## Computed Young's modulus and longitudinal speed of sound of crystals that contain indium

PBE calculations in VASP gave the Young's modulus and longitudinal speed of sound listed here for 9 crystals that contain indium.

<table>
<tr><th>crystal</th><th>Young's modulus (GPa)</th><th>longitudinal speed of sound (km/s)</th></tr>
<tr><td>InAlN2 (Pmn2_1)</td><td>205</td><td>6.933</td></tr>
<tr><td>Ga2InCuO4 (P-6m2)</td><td>162</td><td>5.846</td></tr>
<tr><td>TaInS2O2 (Cmmm)</td><td>123</td><td>5.153</td></tr>
<tr><td>MgZnIn4S8 (F-43m)</td><td>68</td><td>4.866</td></tr>
<tr><td>In3AsP2 (I-4m2)</td><td>74</td><td>4.395</td></tr>
<tr><td>AlIn2As3 (I-4m2)</td><td>74</td><td>4.379</td></tr>
<tr><td>GaInSbP (Pmm2)</td><td>72</td><td>4.221</td></tr>
<tr><td>Al2GaInSb4 (Cm)</td><td>65</td><td>4.085</td></tr>
<tr><td>Cs4VInP4 (I222)</td><td>15</td><td>2.514</td></tr>
</table>

- In Young's modulus, the table spanned 15 GPa (Cs4VInP4) to 205 GPa (InAlN2).
- On the whole, a higher longitudinal speed of sound went with a higher Young's modulus in this table.
- The comparison of MgZnIn4S8 with AlIn2As3 ran the other way. With 4.866 km/s against 4.379 km/s, MgZnIn4S8 had the higher longitudinal speed of sound, yet its Young's modulus of 68 GPa was lower than the 74 GPa of AlIn2As3.
- The 3 crystals that contain phosphorus had a mean Young's modulus of 54 GPa, the others one of 116 GPa.

Calculations of this kind do not show whether all of these crystals can be made, and some of them exist only on paper.